### Table of minimum optical phonon frequency, Young's modulus, bulk modulus and mean nearest-neighbour distance: crystals of two elements

I used UPET 0.3.1 with PET-MAD-S 1.6 to calculate the minimum optical phonon frequency, Young's modulus, bulk modulus and mean nearest-neighbour distance of the 8 crystals of two elements in this table.

| crystal | min. optical phonon at Γ (cm⁻¹) | Young's modulus (GPa) | bulk modulus (GPa) | mean nearest-neighbour distance (Å) |
|---|---|---|---|---|
| Pd3Mo (I4/mmm) | 129.9 | 204 | 188.12 | 2.726 |
| Nb7Mo (Pm-3) | 110.1 | 131 | 138.13 | 2.672 |
| MoSi2 (I4/mmm) | 271.8 | 414 | 187.17 | 2.571 |
| Cu3Pt2 (R-3m) | 48.8 | 200 | 181.50 | 2.564 |
| Ga4Ru3 (C2/m) | 60.1 | 95 | 118.82 | 2.522 |
| GaSi11 (Cm) | 57.7 | 119 | 88.27 | 2.469 |
| Si5Sn (P3m1) | 69.0 | 111 | 75.78 | 2.390 |
| Ge4C (I-4m2) | 63.1 | 147 | 98.19 | 2.241 |

As a rule in this table, a higher bulk modulus goes together with a larger mean nearest-neighbour distance. One pair that does not fit is MoSi2 (bulk modulus 187.17 GPa, mean nearest-neighbour distance 2.571 Å) and Nb7Mo (bulk modulus 138.13 GPa, mean nearest-neighbour distance 2.672 Å). The bulk modulus of MoSi2 is higher, and still its mean nearest-neighbour distance is smaller.